We ran PBE calculations in GPAW on 8 crystals that contain lead, and what you see in the table are the resulting minimum direct gaps. Just so it's clear, the relaxation of the structures was done earlier, with PBEsol. The mean atomic mass isn't something we calculated. It follows directly from the formula.

\begin{tabular}{lrrr}
\hline
crystal & structure & mean atomic mass (u) & minimum direct gap (eV) \\
\hline
Ti2SnPbO6 & P4/mmm & 51.76 & 1.3 \\
SrZr2PbO6 & Fm-3m & 57.33 & 3.2 \\
Rb2CdPbCl6 & P4/mmm & 70.32 & 2.4 \\
HfTiPb2O6 & Fm-3m & 73.68 & 2.5 \\
Ba2PbO4 & I4/mmm & 77.98 & 1.8 \\
Cd6HgPbSe8 & Pm & 107.13 & 0.9 \\
Pb6SeS5 & P-3m1 & 123.54 & 0.2 \\
CdGePbTe4 & I-4 & 128.95 & 0.9 \\
\hline
\end{tabular}

A crystal with a larger minimum direct gap here usually has a lower mean atomic mass, though it isn't a strict rule. If you compare HfTiPb2O6 with Ti2SnPbO6, it goes against the trend. HfTiPb2O6 has the larger minimum direct gap (2.5 eV against 1.3 eV), and still its mean atomic mass (73.68 u) is higher than that of Ti2SnPbO6 (51.76 u). For minimum direct gap, the two ends are SrZr2PbO6 at 3.2 eV and Pb6SeS5 at 0.2 eV. The 4 crystals that contain oxygen have a mean minimum direct gap of 2.2 eV, and the rest have one of 1.1 eV.

So a word of caution: whether every crystal here can be made is not something these calculations show, and a few are known only on paper.